**Crystals of two elements: maximum zone-centre phonon frequency without LO shift and mean nearest-neighbour distance**

Calculations with EAM, performed in LAMMPS 22 Jul 2025, provide the maximum zone-centre phonon frequency without LO shift and mean nearest-neighbour distance of the 9 crystals of two elements gathered in the following table.

| crystal | max. phonon at Γ, no LO shift (cm⁻¹) | mean nearest-neighbour distance (Å) |
|---|---|---|
| FeCo3 (P-3m1) | 308.1 | 2.51 |
| Ni3Pd (P-3m1) | 302.2 | 2.53 |
| Co3Pd (C2/m) | 282.7 | 2.54 |
| CoNi (CsCl type) | 279.7 | 2.43 |
| NiMo3 (P2/m) | 273.6 | 2.66 |
| Co2Ag (CdI2 type) | 263.3 | 2.55 |
| NiCu7 (C2/m) | 262.6 | 2.55 |
| CoMo (CsCl type) | 236.9 | 2.61 |
| Pd5Pt3 (Cmm2) | 217.8 | 2.73 |

The mean nearest-neighbour distance and the maximum zone-centre phonon frequency without LO shift broadly move in opposite directions: where the mean nearest-neighbour distance is larger, the maximum zone-centre phonon frequency without LO shift is usually lower. Not every pair follows this pattern. Although Ni3Pd has a larger mean nearest-neighbour distance than CoNi, 2.53 Å versus 2.43 Å, its maximum zone-centre phonon frequency without LO shift of 302.2 cm⁻¹ is higher than that of CoNi, which is 279.7 cm⁻¹. At one end of the range stands Pd5Pt3, with a mean nearest-neighbour distance of 2.73 Å, and at the other CoNi, with 2.43 Å.